Calculated elastic constant C33, minimum direct gap and bulk modulus of crystals that contain phosphorus

For 10 crystals that contain phosphorus we computed the elastic constant C33, minimum direct gap and bulk modulus at the r2SCAN+D3(BJ) level in GPAW. The results are given in the following table.

| crystal | structure | C33 (GPa) | minimum direct gap (eV) | bulk modulus (GPa) |
|---|---|---|---|---|
| AlGa2P3 | I-4m2 | 142.8 | 2.1 | 93 |
| PBr3 | P6_3 | 9.4 | 3.4 | 7 |
| AlP | wurtzite | 189.2 | 3.0 | 93 |
| AlGaInP3 | P3m1 | 170.3 | 1.6 | 84 |
| NaSnP | P6_3mc | 48.7 | 1.7 | 37 |
| GaBP2 | P-4m2 | 246.9 | 1.0 | 123 |
| AlBP2 | R3m | 298.3 | 1.8 | 111 |
| GaAlP2 | P-4m2 | 141.7 | 2.0 | 93 |
| InP | wurtzite | 140.7 | 1.2 | 71 |
| PI3 | P6_3 | 11.8 | 2.2 | 8 |

There is a tendency for a higher elastic constant C33 to come with a higher bulk modulus, with some exceptions. The trend does not hold for AlGaInP3 and GaAlP2. The elastic constant C33 is 170.3 GPa for AlGaInP3 and 141.7 GPa for GaAlP2, while the bulk modulus is 84 GPa for AlGaInP3, which is lower than the 93 GPa of GaAlP2. Among the 5 crystals that contain aluminium, the mean elastic constant C33 comes to 188.5 GPa. The other crystals reach a mean of 91.5 GPa.